Crystals that contain hafnium: band gaps

The table lists 9 crystals that contain hafnium together with their band gaps, calculated with LDA in GPAW with local orbitals. The crystal structures had previously been relaxed with r2SCAN+D3(BJ). Mean atomic masses are included for reference. They are fixed by the formula and are not calculated quantities.

```
crystal            mean atomic mass (u)  band gap (eV)
Zr3HfS8 (C2/m)                    59.05           0.69
HfSnS4 (P-3m1)                    70.91           0.86
HfS2 (CdI2 type)                  80.87           0.85
HfSnSe2S2 (P2/m)                  86.54           0.00
Hf2TiSe6 (C2/m)                   97.63           0.00
HfPtSe2S2 (Pm)                    99.27           0.49
HfSe2 (CdI2 type)                112.14           0.30
HfTe2 (CdI2 type)                144.56           0.00
HfTaTe4 (P2/m)                   144.97           0.00
```

Crystals with a larger band gap tend to have a lower mean atomic mass. Of HfSe2 and HfSnSe2S2, it is HfSe2 that has the larger band gap (0.30 eV, against 0.00 eV for HfSnSe2S2). Its mean atomic mass, however, is higher: 112.14 u against 86.54 u.